Below are mean nearest-neighbour distance, Drude plasma energy and product of resistivity and mean free path for 8 crystals that contain platinum. They come from calculations with PBE, carried out in VASP 6.6.1. The mean atomic mass is fixed by the formula and is not an output of the calculations.

```
crystal,mean atomic mass (u),mean nearest-neighbour distance (Å),Drude plasma energy (eV),resistivity × mean free path (×10⁻¹⁶ Ω m²)
ZrNiPtSi2 (I-4m2),80.2,2.459,4.7,10.5
CoNi2Pt (R3m),92.8,2.511,6.1,5.9
CoNiCuPt (P4mm),94.1,2.545,5.6,7.6
Fe2PdPt (P4mm),103.3,2.616,5.9,9.5
MnFeNiPt (Pmmm),91.1,2.630,5.8,7.0
Co2PdPt (P4/mmm),104.8,2.659,6.5,6.7
NiCuPt2 (P-6m2),128.1,2.663,5.7,7.0
PdPtTe4 (C2/m),135.3,2.723,4.5,17.2
```

The largest mean nearest-neighbour distance in the table belongs to PdPtTe4 (2.723 Å), the smallest to ZrNiPtSi2 (2.459 Å). Broadly, a higher mean atomic mass comes with a larger mean nearest-neighbour distance in this table, although the pattern is not strict. CoNiCuPt and MnFeNiPt go against this tendency. CoNiCuPt has the higher mean atomic mass (94.1 u against 91.1 u), yet its mean nearest-neighbour distance is smaller (2.545 Å against 2.630 Å).